**Lithium interstitials: maximum gap near the Fermi level and maximum shift of a host atom**

We calculated the maximum gap near the Fermi level and maximum shift of a host atom of 19 lithium interstitials. The method was GFN1-xTB, and the program was tblite.

```
crystal    crystal structure                                                                        defect  max. gap near the Fermi level (eV)  max. shift of a host atom (Å)
Si7Ge                    R3m     Li interstitial, +1% biaxial strain in the (0001) plane, cell of 33 atoms                               0.226                           0.09
WSe2                P6_3/mmc     Li interstitial, +1% biaxial strain in the (0001) plane, cell of 25 atoms                               0.756                           0.14
Si7SnC8                   Pm                                             Li interstitial, cell of 33 atoms                               2.058                           0.09
HfSi5N8                  I-4                                             Li interstitial, cell of 29 atoms                               2.308                           0.29
C                    diamond                                             Li interstitial, cell of 33 atoms                               5.794                           0.11
Si3Ge2                   R3m                                             Li interstitial, cell of 41 atoms                               0.357                           0.10
BP               zinc blende                                             Li interstitial, cell of 55 atoms                               2.053                           0.07
MoSeS                  P-6m2                                             Li interstitial, cell of 37 atoms                               0.679                           1.48
GeC3                   P-4m2                                             Li interstitial, cell of 33 atoms                               2.787                           0.15
Si4SnC5                 P3m1                                             Li interstitial, cell of 31 atoms                               1.640                           0.09
Si10GeSn                  Cm                                             Li interstitial, cell of 25 atoms                               0.219                           0.06
WMo3S8                 P-6m2                                             Li interstitial, cell of 49 atoms                               0.994                           1.48
SiC                 wurtzite  Li interstitial, −0.75% biaxial strain in the (0001) plane, cell of 49 atoms                               2.192                           0.10
B5As2P3                  R3m                                             Li interstitial, cell of 41 atoms                               1.611                           0.06
MoSe2               P6_3/mmc                                             Li interstitial, cell of 25 atoms                               0.640                           1.06
W2Mo2Se7S                 Cm                                             Li interstitial, cell of 25 atoms                               0.249                           0.36
W3MoSe2S6               P3m1                                             Li interstitial, cell of 37 atoms                               0.939                           0.20
W2Se3S                  P3m1                                             Li interstitial, cell of 25 atoms                               0.519                           1.09
MoS2                P6_3/mmc                                             Li interstitial, cell of 25 atoms                               0.915                           0.98
```

The mean maximum shift of a host atom is 0.93 Å for the 6 crystals that contain sulfur, and 0.19 Å for the rest. The maximum shift of a host atom does not follow the maximum gap near the Fermi level in any clear way here.